Computed density, volume per atom and density of states near the Fermi level of crystals of space group I-4m2

This entry collects density, volume per atom and density of states near the Fermi level of 6 crystals of space group I-4m2, each obtained with PBEsol in GPAW.

| crystal | density (g/cm³) | volume per atom (Å³) | DOS within 0.2 eV of the Fermi level (states/eV per atom) |
|---|---|---|---|
| Cu3Pd3Sb2 | 10.37 | 15.1 | 0.508 |
| PdPtSi | 11.97 | 15.2 | 0.429 |
| PtSi | 12.04 | 15.4 | 0.461 |
| TaAlGa2 | 9.26 | 15.6 | 0.158 |
| In2SnTe4 | 6.59 | 30.9 | 0.425 |
| RbMnTe2 | 5.00 | 32.8 | 0.399 |

The densities of states near the Fermi level span 0.158 states/eV per atom (TaAlGa2) to 0.508 states/eV per atom (Cu3Pd3Sb2). As a rule, though not strictly, the volume per atom falls as the density of states near the Fermi level rises in this table. The tendency does not hold for PtSi and PdPtSi. With a higher density of states near the Fermi level (0.461 states/eV per atom against 0.429 states/eV per atom), PtSi still has a larger volume per atom (15.4 Å³ against 15.2 Å³). PdPtSi and In2SnTe4 nearly match in density of states near the Fermi level, at 0.429 states/eV per atom and 0.425 states/eV per atom, while their volumes per atom of 15.2 Å³ and 30.9 Å³ are well apart.